## How point defects in crystals that contain arsenic compare in maximum shift of a host atom, outward shift of the neighbours and maximum gap near the Fermi level

Here are 14 point defects in crystals that contain arsenic with their maximum shift of a host atom, outward shift of the neighbours and maximum gap near the Fermi level. Every value comes from an r2SCAN calculation run in the unnamed code.

| crystal | crystal structure | defect | max. shift of a host atom (Å) | mean outward shift of neighbours (Å) | max. gap near the Fermi level (eV) |
|---|---|---|---|---|---|
| Al2SbAs | R3m | As-on-Sb antisite, cell of 28 atoms | 0.1 | -0.14 | 1.1 |
| Ga2AsP | Cm | As vacancy (site 2 of 2), cell of 31 atoms | 0.5 | -0.18 | 0.9 |
| Al2InAs2P | P3m1 | P-on-As antisite (next to 4 Al), cell of 54 atoms | 0.1 | -0.06 | 1.8 |
| Ga5As4P | Imm2 | P-on-As antisite (site 2 of 2), cell of 30 atoms | 0.1 | -0.06 | 1.2 |
| Al3As2P | P3m1 | Al vacancy (next to 4 As), cell of 23 atoms | 0.1 | -0.07 | 1.3 |
| OsAs2 | Pnnm | As vacancy, cell of 23 atoms | 0.3 | 0.17 | 0.5 |
| Ga3AlAs4 | P-43m | Al vacancy, cell of 63 atoms | 0.2 | -0.19 | 1.2 |
| Al2In3As5 | R3m | In-on-Al antisite (site 1 of 2), cell of 40 atoms | 0.1 | 0.13 | 0.7 |
| AlIn6As7 | Cm | As vacancy (site 2 of 7), cell of 27 atoms | 0.6 | -0.22 | 0.4 |
| GaIn2As3 | Imm2 | In-on-Ga antisite, cell of 30 atoms | 0.2 | 0.14 | 0.3 |
| AlGaSbAs | R3m | Ga vacancy, +0.8% biaxial strain in the (0001) plane, cell of 27 atoms | 0.4 | -0.27 | 0.4 |
| GaAlAs2 | I-42d | Ga-on-Al antisite, cell of 40 atoms | 0.0 | 0.00 | 1.7 |
| GaBAs2 | R3m | As-on-B antisite, cell of 28 atoms | 0.4 | 0.35 | 0.8 |
| Al2InAsP2 | P3m1 | In-on-As antisite, cell of 54 atoms | 0.2 | 0.14 | 0.7 |

Of all the crystals here, the P-on-As antisite in Al2InAs2P has the largest maximum gap near the Fermi level (1.8 eV) and the In-on-Ga antisite in GaIn2As3 the smallest (0.3 eV). Look down the table and a trend appears: crystals whose maximum gap near the Fermi level is larger usually have a maximum shift of a host atom that is smaller. The trend does not hold for the As vacancy in Ga2AsP and the In-on-Ga antisite in GaIn2As3. With 0.9 eV against 0.3 eV, the As vacancy in Ga2AsP is the one whose maximum gap near the Fermi level is larger, but its maximum shift of a host atom is larger (0.5 Å against 0.2 Å).